This section reports calculated electron affinity, band gap and ionisation energy for 10 films with (001) faces. All values come from HSE06 calculations carried out in the unnamed plane-wave code. Each structure had already been relaxed with PBEsol, and these calculations were performed on the resulting geometries.

| crystal | crystal structure | film | electron affinity (eV) | band gap (eV) | ionisation energy (eV) |
|---|---|---|---|---|---|
| LaBiO4(001) | – | 10 Å, O at the surface | 4.8 | 1.918 | 6.754 |
| RhAsTe(001) | – | 12 Å, As at the surface | 4.6 | 0.555 | 5.105 |
| Rh4SbAs3Te4(001) | – | 12 Å, Sb at the surface | 4.5 | 0.626 | 5.120 |
| LuGaO3(001) | C2/m | 11.9 Å | 4.2 | 3.228 | 7.419 |
| BaTiS4(001) | C2/c | 11.1 Å | 3.6 | 2.147 | 5.768 |
| Si(001) | Cmcm | 12.7 Å, H-capped | 3.6 | 1.159 | 4.753 |
| TiO2(001) | – | 9 Å, O at the surface | 3.4 | 4.171 | 7.591 |
| HfTiO4(001) | P2/c | 10.1 Å | 3.2 | 3.812 | 6.987 |
| HfVO4(001) | P2_1 | 5.0 Å | 2.5 | 2.051 | 4.597 |
| GdNbO4(001) | I4_1/a | 5.5 Å | 2.4 | 5.742 | 8.162 |

The band gap ranges from 0.555 eV for RhAsTe(001) up to 5.742 eV for GdNbO4(001). There is a general tendency for the ionisation energy to be higher where the band gap is larger, although the pattern is not strict. An exception is HfVO4(001) compared with Rh4SbAs3Te4(001): although the band gap of HfVO4(001) is larger (2.051 eV against 0.626 eV), its ionisation energy is lower (4.597 eV against 5.120 eV). Splitting the table, the 6 entries that contain oxygen average 3.487 eV in band gap, compared with 1.122 eV for the others.